**Table of crystals that contain oxygen with band gap and net spin moment per atom**

What follows is a table of 10 crystals that contain oxygen. The band gap and net spin moment per atom in it were calculated at the HSEsol level with VASP. Before these calculations, the structures had been relaxed with a different method, PBEsol.

```
crystal,band gap (eV),net moment per atom (μB)
HfTi2WO8 (Cmm2),0.0,0.167
VO2 (P4_2/mnm),0.0,0.333
Pr3InO (Pm-3m),0.0,1.333
CrO2 (fluorite),0.9,0.667
Li2MnO2F (Cc),2.0,0.667
Ba2MnWO6 (Fm-3m),2.1,0.500
Ta2Mn2O7 (Fd-3m),2.9,0.909
Cs2NiO2 (I4/mmm),3.9,0.400
LiNiPO4 (Pnma),5.0,0.286
GdLuO3 (P3m1),5.7,1.400
```

In this set, GdLuO3 has the largest net spin moment per atom, 1.400 μB, and HfTi2WO8 the smallest, 0.167 μB. For these crystals, knowing the net spin moment per atom doesn't tell you much about the band gap.